### Computed mean nearest-neighbour distance, density and formation energy for crystals of three elements

For 12 crystals of three elements, the table gives the mean nearest-neighbour distance, density and formation energy. These are calculated values, obtained with rSCAN in GPAW.

```
crystal                mean nearest-neighbour distance (Å)  density (g/cm³)  formation energy (eV/atom)
Hg2SeS (P-4m2)                                       2.607             7.61                      −0.279
LiAlS2 (I-42d)                                       2.303             2.06                      −1.499
AlInSe2 (P4/mmm)                                     2.831             5.44                      −0.444
ZnAlPt (half-Heusler)                                2.554             9.30                      −0.664
GaInO3 (P6_3/mmc)                                    1.997             6.65                      −1.965
HfSnO4 (Cmmm)                                        2.064             8.14                      −2.839
TlCuS2 (P-4m2)                                       2.375             6.21                      −0.345
GaCuS2 (I-42d)                                       2.298             4.37                      −0.732
TaNbW2 (Heusler)                                     2.793            15.88                      −0.064
TiPdGe (half-Heusler)                                2.560             7.30                      −0.671
NiMoSi (half-Heusler)                                2.414             7.01                      −0.028
LuHgSn (half-Heusler)                                2.962            10.25                      −0.248
```

The formation energy spans from −2.839 eV/atom for HfSnO4 to −0.028 eV/atom for NiMoSi. Crystals with a larger mean nearest-neighbour distance mostly have a higher formation energy as well, though the trend is not strict. One exception is AlInSe2, with a mean nearest-neighbour distance of 2.831 Å and a formation energy of −0.444 eV/atom, compared with NiMoSi, with a mean nearest-neighbour distance of 2.414 Å and a formation energy of −0.028 eV/atom. Its mean nearest-neighbour distance is larger, but its formation energy is lower.